# Crystals of space group I4/mmm: Fermi velocity and density of states near the Fermi level

Below are 8 crystals of space group I4/mmm with their Fermi velocity and density of states near the Fermi level. The values come from calculations with MS2, run in GPAW. The geometries used here were relaxed with another method, PBEsol. The column for mean atomic mass follows directly from each formula.

```
crystal  mean Fermi velocity (×10⁵ m/s)  mean atomic mass (u)  DOS within 0.2 eV of the Fermi level (states/eV per atom)
TaAl3                             3.537                  65.5                                                        0.2
Ga3W                              3.593                  98.3                                                        0.7
Al3W                              3.841                  66.2                                                        0.7
Zr2Cu                             4.192                  82.0                                                        0.6
TiAl3                             4.809                  32.2                                                        0.4
TiGa3                             5.886                  64.3                                                        0.3
MgHg2                            10.723                 141.8                                                        0.3
Si2Sn                            12.735                  58.3                                                        0.4
```

The mean atomic mass varies without a clear pattern as the density of states near the Fermi level changes.